Calculations with PW91 in SIESTA 5.4.2 give the mean nearest-neighbour distance and minimum direct gap of the 11 crystals that contain oxygen listed here. Unlike the other columns, the mean atomic mass is not calculated but taken from the formula of each crystal.

```
crystal                    mean atomic mass (u)  mean nearest-neighbour distance (Å)  minimum direct gap (eV)
Ba2PbO4 (I4/mmm)                             78                               2.3090                      1.2
Ta2O5 (Cmmm)                                 63                               1.9435                      2.7
Ta2O5 (I4/mmm)                               63                               1.9196                      1.6
BaCaHf2O6 (I-42m)                            63                               2.2036                      4.0
ZnCdO2 (Pmc2_1)                              52                               2.0411                      0.2
SnO2 (P6_3/mmc)                              50                               1.9531                      0.7
Sr2HfTiO6 (P4/mmm)                           50                               2.1519                      2.1
LaScO3 (cubic perovskite)                    46                               2.2012                      2.8
Nb2O5 (I4/mmm)                               38                               1.9229                      0.9
LiGaO2 (R3m)                                 27                               1.8660                      0.7
MgSiO3 (R-3)                                 20                               1.8355                      5.8
```

In this table, the minimum direct gap and the mean nearest-neighbour distance show no clear relation to each other. Of the crystals in the table, MgSiO3 has the largest minimum direct gap at 5.8 eV, and ZnCdO2 has the smallest, at 0.2 eV.